The band gap and effective electron mass of crystals of space group Pmm2

The band gap and effective electron mass of 19 crystals of space group Pmm2 are given in the table below. None of these values is measured: each was calculated with PBEsol in VASP.

| crystal | band gap (eV) | electron mass (mₑ) |
|---|---|---|
| Al5InSb2As4 | 0.6 | 0.12 |
| BeCdSeS | 1.5 | 0.18 |
| CaMgAsI | 1.0 | 0.20 |
| Mg6Te2SeS3 | 1.8 | 0.23 |
| Zr3HfS8 | 0.7 | 0.24 |
| CsSnIBrCl | 0.5 | 0.27 |
| KNaAgI3 | 2.3 | 0.27 |
| BaCaAsI | 0.5 | 0.31 |
| Ba2Sr3CdO6 | 1.8 | 0.42 |
| LiInSi2O6 | 1.9 | 0.42 |
| CsLuHf2O6 | 4.0 | 0.45 |
| NaLiTa2O6 | 2.2 | 0.46 |
| RbLiTa2O6 | 2.1 | 0.46 |
| Zr3GeO8 | 2.1 | 0.49 |
| TaPb2BiO6 | 1.4 | 0.54 |
| Sr2LaNbO6 | 2.4 | 0.54 |
| Zr3SiO8 | 2.7 | 0.56 |
| BaZrHfPbO6 | 3.3 | 0.57 |
| Ca2LaTaO6 | 2.3 | 0.59 |

The effective electron mass is largest for Ca2LaTaO6, at 0.59 mₑ, and smallest for Al5InSb2As4, at 0.12 mₑ. Crystals whose effective electron mass is larger mostly turn out to have a larger band gap as well. One exception concerns TaPb2BiO6 and KNaAgI3. The effective electron mass is larger for TaPb2BiO6 (0.54 mₑ) than for KNaAgI3 (0.27 mₑ), while the band gap of TaPb2BiO6, at 1.4 eV, is smaller than that of KNaAgI3, at 2.3 eV.

Measured band gaps are usually larger than those calculated with PBEsol.